Calculated shear modulus, elastic constant C44 and elastic constant C11 for crystals that contain silicon

Using SIESTA with RPBE, we calculated the shear modulus, elastic constant C44 and elastic constant C11 for 6 crystals that contain silicon. The table shows what came out.

\begin{tabular}{lrrr}
\hline
crystal & shear modulus (GPa) & C44 (GPa) & C11 (GPa) \\
\hline
SiO2 (P4\_12\_12) & 40.2 & 66.47 & 71 \\
SiGe2Sn (P-4m2) & 37.2 & 46.11 & 104 \\
SiGe (zinc blende) & 57.4 & 69.68 & 129 \\
NiSi2 (fluorite) & 45.6 & 64.91 & 170 \\
SiO2 (rutile) & 196.8 & 228.41 & 374 \\
SiC (zinc blende) & 190.1 & 242.05 & 388 \\
\hline
\end{tabular}

The elastic constant C44 spans from 46.11 GPa for SiGe2Sn to 242.05 GPa for SiC. As a rule of thumb for this table, the shear modulus is higher in crystals whose elastic constant C44 is higher. Not every pair fits. SiO2 (P4_12_12) has an elastic constant C44 of 66.47 GPa and NiSi2 one of 64.91 GPa, so the elastic constant C44 of SiO2 (P4_12_12) is higher, but the shear modulus of SiO2 (P4_12_12) is lower: 40.2 GPa, compared with 45.6 GPa for NiSi2.